## Crystals that contain hafnium: mean nearest-neighbour distance and formation energy

Below you'll find mean nearest-neighbour distance and formation energy for 11 crystals that contain hafnium. These are calculated values. I used Quantum ESPRESSO with PBEsol.

```
crystal,structure,mean nearest-neighbour distance (Å),formation energy (eV/atom)
HfTi2WO8,Pmmm,1.98,-2.862
HfTiSi2O8,Imm2,1.80,-2.959
Hf4TiCrC2N4,Amm2,2.14,-1.405
Hf2Co4SiGe,P4/mmm,2.49,-0.379
ZrHfMoN3,Imm2,2.03,-1.277
ZrHfN2,Fdd2,2.25,-1.927
HfMo3N4,P-3m1,2.17,-0.835
Hf2TiVO8,P2,1.91,-3.135
Hf2Au,I4/mmm,2.94,-0.457
HfTiVN3,P3m1,2.12,-1.664
Zr2HfTiS2O6,C2,2.02,-2.704
```

There is a rough trend. A higher formation energy mostly comes with a larger mean nearest-neighbour distance. Compare ZrHfMoN3 with ZrHfN2. ZrHfMoN3 has a higher formation energy (-1.277 eV/atom against -1.927 eV/atom). Its mean nearest-neighbour distance, though, is smaller: 2.03 Å against 2.25 Å.